The table lists the density, mean nearest-neighbour distance and band gap of 17 crystals that contain gallium, calculated with r2SCAN in VASP.

\begin{tabular}{lrrr}
\hline
crystal & density (g/cm³) & mean nearest-neighbour distance (Å) & band gap (eV) \\
\hline
Al8Ga2SbAs5P4 (C2) & 3.61 & 2.42 & 1.5 \\
AlGaAsP (I2\_12\_12\_1) & 3.90 & 2.39 & 1.8 \\
SrGaSi (Pmna) & 4.31 & 2.69 & 0.0 \\
GaSb3As4 (R3m) & 4.49 & 2.61 & 0.3 \\
GaB2N3 (Imm2) & 4.95 & 1.62 & 3.4 \\
Ga2SbAs2P (Cm) & 5.01 & 2.42 & 0.0 \\
AlGaIn3As4P (Cm) & 5.03 & 2.49 & 0.7 \\
Sc3Al3GaIn4BN12 (P3) & 5.06 & 1.92 & 1.7 \\
AlGa2In3Sb6 (P1) & 5.37 & 2.70 & 0.4 \\
Ga3In2SbAs4 (R3m) & 5.43 & 2.53 & 0.0 \\
Ga2BSbAs2 (P3m1) & 5.49 & 2.30 & 1.0 \\
GaIn3Te2Se2 (F222) & 5.73 & 2.89 & 0.2 \\
Zn2GaCuTe4 (I-42m) & 5.75 & 2.60 & 1.1 \\
YGa3Te4 (I422) & 6.22 & 2.90 & 0.0 \\
Ga4InN5 (I-4m2) & 6.30 & 1.98 & 1.3 \\
GaBi3Br3 (Pm-3m) & 6.85 & 3.05 & 0.0 \\
V2MnGaCo4 (I4mm) & 8.13 & 2.46 & 0.0 \\
\hline
\end{tabular}

On the whole, the band gap fell as the mean nearest-neighbour distance rose, though not in every case. A counterexample was AlGa2In3Sb6 compared with Ga2SbAs2P. Its mean nearest-neighbour distance of 2.70 Å exceeded the 2.42 Å of Ga2SbAs2P, but its band gap of 0.4 eV was larger than the 0.0 eV of Ga2SbAs2P. These calculations did not show whether all of these crystals can be made, and some exist only on paper.